For 8 films that contain silicon I computed the work function and mean nearest-neighbour distance with LDA in CP2K 2026.2, and the results are collected in the table below.

```json
[
  {"crystal": "NaAlSi(100)", "crystal structure": "P4/nmm", "film": "10.3 Å", "work function (eV)": 3.726, "mean nearest-neighbour distance (Å)": 2.67},
  {"crystal": "TiSi(010)", "crystal structure": "Cmmm", "film": "8.2 Å", "work function (eV)": 3.824, "mean nearest-neighbour distance (Å)": 2.60},
  {"crystal": "TiNiSi(110)", "crystal structure": "half-Heusler", "film": "5.9 Å", "work function (eV)": 4.280, "mean nearest-neighbour distance (Å)": 2.29},
  {"crystal": "VCoSi(110)", "crystal structure": "–", "film": "12 Å, Si at the surface", "work function (eV)": 4.609, "mean nearest-neighbour distance (Å)": 2.25},
  {"crystal": "MoSi2(110)", "crystal structure": "I4/mmm", "film": "6.8 Å", "work function (eV)": 4.684, "mean nearest-neighbour distance (Å)": 2.53},
  {"crystal": "TiNiSi2(100)", "crystal structure": "Pmmn", "film": "9.6 Å", "work function (eV)": 4.749, "mean nearest-neighbour distance (Å)": 2.31},
  {"crystal": "CoSi(001)", "crystal structure": "P2_13", "film": "6.6 Å", "work function (eV)": 4.799, "mean nearest-neighbour distance (Å)": 2.26},
  {"crystal": "SiC(10-10)", "crystal structure": "NiAs type", "film": "9.9 Å", "work function (eV)": 6.140, "mean nearest-neighbour distance (Å)": 1.97}
]
```

Crystals with a larger mean nearest-neighbour distance tend to have a smaller work function, though the trend is not strict. This does not hold for MoSi2(110) and TiNiSi(110): the mean nearest-neighbour distance of MoSi2(110) is larger (2.53 Å compared with 2.29 Å), but its work function is larger, 4.684 eV against 4.280 eV. The mean nearest-neighbour distance is largest for NaAlSi(100), at 2.67 Å, and smallest for SiC(10-10), at 1.97 Å.